## The ionisation energy and electron affinity of films with (10-10) faces

The table below lists the ionisation energy and electron affinity of 8 films with (10-10) faces, calculated with WC in Quantum ESPRESSO 7.5. Before these calculations, all structures were relaxed with PBEsol.

| crystal | crystal structure | film | ionisation energy (eV) | electron affinity (eV) |
|---|---|---|---|---|
| KSnAs(10-10) | – | 7 Å, As at the surface | 3.19 | 2.751 |
| LuSc2N3(10-10) | P-3m1 | 11.2 Å | 3.60 | 3.587 |
| ZnTe(10-10) | – | 11 Å, Te at the surface | 5.13 | 3.460 |
| Sc2GaInO6(10-10) | P-3m1 | 11.7 Å | 5.40 | 3.389 |
| Zn3Te2Se(10-10) | – | 11 Å, Se at the surface | 5.40 | 3.902 |
| Zn3Te2S(10-10) | – | 11 Å, S at the surface | 5.41 | 4.079 |
| ZnO(10-10) | wurtzite | 11.2 Å | 5.84 | 4.982 |
| BN(10-10) | wurtzite | 8.8 Å | 6.38 | 2.686 |

Of all entries, ZnO(10-10) shows the largest electron affinity and BN(10-10) the smallest, with values of 4.982 eV and 2.686 eV. Within this set, the electron affinity does not follow the ionisation energy in any clear way. Splitting the table by whether the crystals contain zinc gives a mean electron affinity of 4.106 eV for those 4 and 3.103 eV for the rest.